## A computational survey of mean nearest-neighbour distance and band gap in films with (11-20) faces

The following table summarizes calculated mean nearest-neighbour distance and band gap for 11 films with (11-20) faces. The calculations employed r2SCAN as implemented in VASP.

```
crystal          crystal structure   film  mean nearest-neighbour distance (Å)  band gap (eV)
NiS(11-20)               NiAs type  5.1 Å                                2.230           0.00
NbP(11-20)                 WC type  9.9 Å                                2.497           0.00
Ba2N(11-20)                   R-3m  7.9 Å                                2.511           0.00
NbSi3C4(11-20)                 R3m  4.7 Å                                1.847           0.00
ScCu2IN2(11-20)              P-6m2  4.8 Å                                2.055           0.00
GaInAsN(11-20)                P3m1  5.6 Å                                2.074           0.72
CaCd2P2(11-20)               P-3m1  6.4 Å                                2.659           0.79
PbS(11-20)                  P6_3mc  4.1 Å                                2.677           2.12
ZnHgSeS(11-20)                P3m1  4.1 Å                                2.338           2.42
MgSe(11-20)               wurtzite  4.2 Å                                2.495           3.72
GaSiO3(11-20)                P-31m  9.4 Å                                1.759           3.93
```

Within this table, no clear relation between the mean nearest-neighbour distance and the band gap is apparent.